**Minimum direct gap and volume per atom of crystals of space group P1**

Using r2SCAN in the unnamed code, minimum direct gap and volume per atom were calculated for 16 crystals of space group P1, and the table gives the results.

```
crystal,minimum direct gap (eV),volume per atom (Å³)
YAl6InO12,4.6,10.8
LuYAl6O12,4.8,10.9
AlInSiGeO7,3.8,11.1
GaInSiGeO7,3.6,11.4
Zn4SiGe3N8,2.4,11.7
Si3CO8,6.7,14.0
SiO2,6.5,17.0
Be4Se3S5,1.1,19.2
AlGaCu2SeS3,1.5,19.2
ScAlCu2SeS3,1.9,20.3
ScAlGa4In2S12,1.3,20.8
Mg4Se3S5,0.8,22.1
ScAlGa4In2Se12,1.1,24.3
Li2ZnGeTe2Se2,1.8,26.5
TaNbSe5,0.4,26.9
ZnAu2GeTe2Se2,1.4,27.5
```

The volume per atom is largest for ZnAu2GeTe2Se2 (27.5 Å³) and smallest for YAl6InO12 (10.8 Å³). On the whole, the crystals with a larger minimum direct gap are those with a smaller volume per atom, with some exceptions. Li2ZnGeTe2Se2 runs against this: its minimum direct gap is larger than that of Be4Se3S5 (1.8 eV against 1.1 eV), yet its volume per atom, 26.5 Å³, is larger than the 19.2 Å³ of Be4Se3S5. A mean volume per atom of 23.2 Å³ belongs to the 8 crystals that contain selenium. For the remaining crystals it is 13.5 Å³.

Whether every crystal here can actually be made is not shown by these calculations. Some are known only on paper.